**Computed formation energy and density of states near the Fermi level of crystals that contain niobium**

For 13 crystals that contain niobium, the formation energy and density of states near the Fermi level were calculated with AM05 using VASP, and the results are collected in the table. The mean atomic mass in the table was not a result of the calculations but followed from the formula of each crystal.

```
crystal,structure,formation energy (eV/atom),mean atomic mass (u),DOS within 0.2 eV of the Fermi level (states/eV per atom)
NbAl2CoNi2,Amm2,-0.413,53.86,0.580
NbMo3,Cmmm,-0.061,95.19,0.497
NbMo3,Pm-3n,0.138,95.19,0.757
NbAlNiRu,P4mm,-0.392,69.91,0.860
HfNbC2,P4/mmm,-0.811,73.85,0.295
TiNb2N3,P-3m1,-1.362,45.95,0.434
TaNbSe8,P422,-0.553,90.56,0.254
TiNbRu2,P4/mmm,-0.441,85.73,0.754
Nb2AlC,P6_3/mmc,-0.549,56.20,0.395
NbPdGe,P4/nmm,-0.314,90.65,0.667
NbAlCN,P3m1,-0.402,36.48,0.629
TaNbMo2P4,P3m1,-0.896,73.71,0.430
HfNb2N3,P-3m1,-1.373,67.72,0.403
```

In this set, the formation energy was highest for NbMo3 (Pm-3n), with 0.138 eV/atom, and lowest for HfNb2N3, with −1.373 eV/atom. A higher density of states near the Fermi level tended to go with a higher formation energy in this set. Comparing TiNbRu2 with NbMo3 (Cmmm) went against the tendency: the density of states near the Fermi level of TiNbRu2 was higher (0.754 states/eV per atom against 0.497 states/eV per atom), yet its formation energy was lower (−0.441 eV/atom against −0.061 eV/atom). Among the crystals in the table, 3 contain nitrogen. Their mean formation energy came to −1.046 eV/atom, while the remaining crystals averaged −0.429 eV/atom.